The following table contains calculated values: the density, band gap and mean nearest-neighbour distance of 12 crystals of space group Cm that contain oxygen, obtained with PBEsol in VASP 6.6.1.

| crystal | density (g/cm³) | band gap (eV) | mean nearest-neighbour distance (Å) |
|---|---|---|---|
| Zr2HfNbO8 | 5.84 | 0.000 | 2.044 |
| Mg2GeTe2O2 | 4.77 | 0.000 | 2.098 |
| Ag2HgSiTe3O | 6.39 | 0.222 | 2.284 |
| La4C4S3O | 4.75 | 1.847 | 2.148 |
| ScBiO3 | 7.28 | 2.084 | 2.119 |
| TaInBiSbO8 | 7.72 | 2.086 | 2.008 |
| HfIn2GeO7 | 6.38 | 2.486 | 1.888 |
| BaSr3CaO5 | 5.07 | 2.487 | 2.467 |
| Gd2AlGaO6 | 6.36 | 2.679 | 1.944 |
| Ba3ZrAl2O8 | 6.13 | 2.683 | 2.049 |
| Y2VAlO7 | 3.99 | 2.844 | 1.824 |
| TaNbGa2O8 | 6.00 | 3.684 | 1.888 |

No clear connection between the density and the band gap can be seen among these crystals. Of the crystals listed, TaInBiSbO8 has the highest density, 7.72 g/cm³, and Y2VAlO7 the lowest, 3.99 g/cm³. With density values of 6.39 g/cm³ and 6.36 g/cm³, Ag2HgSiTe3O and Gd2AlGaO6 are close in this respect. Their band gaps, 0.222 eV and 2.679 eV, are not.